### Table of band gaps for crystals with the zinc-blende structure

The band gaps given here for 20 crystals with the zinc-blende structure are results of PW91 calculations run in FLEUR MaX-R8.1. Structure relaxation had been done separately with PBE. The mean atomic mass is given by the composition and needs no calculation.

| crystal | mean atomic mass (u) | band gap (eV) |
|---|---|---|
| MgSe | 51.64 | 2.531 |
| ZnS | 48.72 | 1.981 |
| AlP | 28.98 | 1.643 |
| GaP | 50.35 | 1.542 |
| AlAs | 50.95 | 1.519 |
| SiC | 20.05 | 1.412 |
| BP | 20.89 | 1.281 |
| AlSb | 74.37 | 1.237 |
| BAs | 42.87 | 1.230 |
| ZnSe | 72.18 | 1.108 |
| ZnTe | 96.49 | 1.030 |
| CdS | 72.23 | 1.001 |
| SiGe | 50.36 | 0.631 |
| InP | 72.90 | 0.392 |
| RuSi | 64.58 | 0.278 |
| CdSb | 117.09 | 0.000 |
| GeSn | 95.67 | 0.000 |
| GaSb | 95.74 | 0.000 |
| InAs | 94.87 | 0.000 |
| InN | 64.41 | 0.000 |

A larger band gap mostly goes with a lower mean atomic mass in this table. An exception appears when ZnTe is compared with InN. With a band gap of 1.030 eV against 0.000 eV, ZnTe has the larger band gap, while its mean atomic mass (96.49 u) is higher than that of InN (64.41 u). A similar exception appears for MgSe relative to BP. Its band gap is larger (2.531 eV against 1.281 eV), while its mean atomic mass is higher (51.64 u against 20.89 u). Averaged over the 3 crystals that contain indium, the band gap is 0.131 eV. The remaining crystals average 1.084 eV. In the series InN 0.000 eV, InP 0.392 eV, InAs 0.000 eV, the band gap does not change in one direction down the group.